Calculations with PBE in ABINIT were made for 6 crystals of space group I4/mmm that contain boron, and the lattice parameter a and density obtained from them are listed below. The mean atomic mass was derived from the formula of each crystal rather than from the calculations. PBE usually gives volumes slightly larger than measured, and so densities slightly too low.

```
crystal  a (Å)  mean atomic mass (u)  density (g/cm³)
BaRh2B2  3.928                 72.95             6.86
YNi2B2C  3.546                 39.99             6.09
BSb      3.549                 66.28             6.98
BaZn2B2  3.883                 57.94             5.55
BaIr2B2  3.946                108.68            10.10
BaGa2B2  3.921                 59.68             5.65
```

As a tendency, the mean atomic mass increased along with the lattice parameter a across the table. One exception was BaZn2B2: its lattice parameter a was larger than that of BSb (3.883 Å against 3.549 Å), yet its mean atomic mass, 57.94 u, was lower than the 66.28 u of BSb. The values of the lattice parameter a spanned the range between YNi2B2C, with 3.546 Å, and BaIr2B2, with 3.946 Å.